For 8 crystals with the antifluorite structure, the mean nearest-neighbour distance, density, Fermi velocity and formation energy were calculated with SCAN using VASP and are given below.

| crystal | mean nearest-neighbour distance (Å) | density (g/cm³) | mean Fermi velocity (×10⁵ m/s) | formation energy (eV/atom) |
|---|---|---|---|---|
| V2Co | 2.3775 | 6.5 | 2.58 | 0.3784 |
| Ta2Co | 2.5416 | 13.8 | 3.89 | 0.2477 |
| Hf2Co | 2.6315 | 12.3 | 4.16 | −0.1069 |
| Al2Co | 2.4160 | 4.3 | 6.03 | −0.2833 |
| In2Ge | 2.9418 | 6.4 | 8.88 | 0.0755 |
| In2Si | 2.8982 | 5.7 | 9.05 | 0.2622 |
| Mg2Pt | 2.6743 | 6.9 | 9.97 | −0.8016 |
| In2Pt | 2.7465 | 11.1 | 11.79 | −0.6636 |

The mean nearest-neighbour distance ranges from 2.3775 Å for V2Co to 2.9418 Å for In2Ge. A higher Fermi velocity is in general accompanied by a larger mean nearest-neighbour distance. An exception is formed by Mg2Pt and In2Ge: Mg2Pt has the higher Fermi velocity (9.97 ×10⁵ m/s against 8.88 ×10⁵ m/s), yet its mean nearest-neighbour distance is smaller (2.6743 Å against 2.9418 Å).